Below are MACE-MPA-0 values of density, shear modulus and Poisson's ratio for 16 crystals that contain ruthenium, all calculated with MACE.

\begin{tabular}{lrrrr}
\hline
crystal & structure & density (g/cm³) & shear modulus (GPa) & Poisson's ratio \\
\hline
SrZrRu2Si2 & P4mm & 5.94 & 46.1 & 0.2872 \\
TiRu3O8 & C2/m & 6.07 & 64.2 & 0.3642 \\
Sc2ZrRu3P3 & Amm2 & 7.00 & 85.7 & 0.3146 \\
Al5CoRu4 & P4/mmm & 7.50 & 118.3 & 0.2412 \\
TiAl3Ru4 & Im-3m & 7.94 & 114.3 & 0.2481 \\
RuGe2 & Cmce & 8.18 & 35.5 & 0.3804 \\
AlCoRuGe & P4mm & 8.48 & 96.6 & 0.3043 \\
Al6PtRu5 & C2/m & 8.75 & 126.7 & 0.2535 \\
Ru4Si3Sn & R3 & 8.75 & 92.1 & 0.2628 \\
TiCuAgRu & P4mm & 8.79 & 31.1 & 0.3623 \\
Co8PdRu & P2/m & 9.55 & 101.8 & 0.2776 \\
Ni2PtRuGe4 & Pm & 9.72 & 51.0 & 0.3334 \\
NbCo2Ru & P4/mmm & 9.89 & 91.3 & 0.3311 \\
CoRu2Mo & P-6m2 & 10.92 & 106.2 & 0.3349 \\
NiPtRu2 & Cm & 13.77 & 128.3 & 0.2882 \\
MnPd2Pt2Ru3 & Pmmm & 13.78 & 114.3 & 0.2896 \\
\hline
\end{tabular}

The highest shear modulus in the table belongs to NiPtRu2 (128.3 GPa), the lowest shear modulus to TiCuAgRu (31.1 GPa). Crystals with a higher Poisson's ratio tend to have a lower shear modulus. Exceptions exist. One is CoRu2Mo, whose Poisson's ratio of 0.3349 is higher than the 0.2872 of SrZrRu2Si2, while its shear modulus of 106.2 GPa is higher than the 46.1 GPa of SrZrRu2Si2. The mean shear modulus is 114.0 GPa among the 4 crystals that contain aluminium and 79.0 GPa among the rest. For Ni2PtRuGe4 and CoRu2Mo, the Poisson's ratio is almost the same, 0.3334 and 0.3349, whereas the shear modulus is clearly different, 51.0 GPa and 106.2 GPa.